The table lists the formation energy, band gap and density of 8 crystals that contain arsenic, all calculated with vdW-DF3-opt1 in Quantum ESPRESSO.

| crystal | formation energy (eV/atom) | band gap (eV) | density (g/cm³) |
|---|---|---|---|
| Ag2AsPN4 (I-4) | 0.14 | 1.2 | 6.63 |
| AsTeI (P3m1) | -0.29 | 1.0 | 5.83 |
| AlAs (rock salt) | -0.25 | 0.0 | 4.61 |
| GaAlAs2 (I-42d) | -0.40 | 1.0 | 4.45 |
| BaMg2AsP (P3m1) | -1.01 | 1.1 | 3.79 |
| AlAs (zinc blende) | -0.51 | 1.4 | 3.67 |
| SrMg2AsP (P3m1) | -1.03 | 1.3 | 3.40 |
| CaMg2AsP (P3m1) | -1.02 | 1.3 | 2.94 |

- Where the density is higher, the formation energy is usually higher too.
- An exception is AsTeI against AlAs (rock salt): AsTeI has the higher density of the two (5.83 g/cm³ against 4.61 g/cm³), yet its formation energy of -0.29 eV/atom is lower than that of AlAs (rock salt) (-0.25 eV/atom).
- Along the series CaMg2AsP 2.94 g/cm³, SrMg2AsP 3.40 g/cm³, BaMg2AsP 3.79 g/cm³, where one element moves down its group, the density rises at each step.

These results do not show whether each crystal can be made. Some are known only on paper.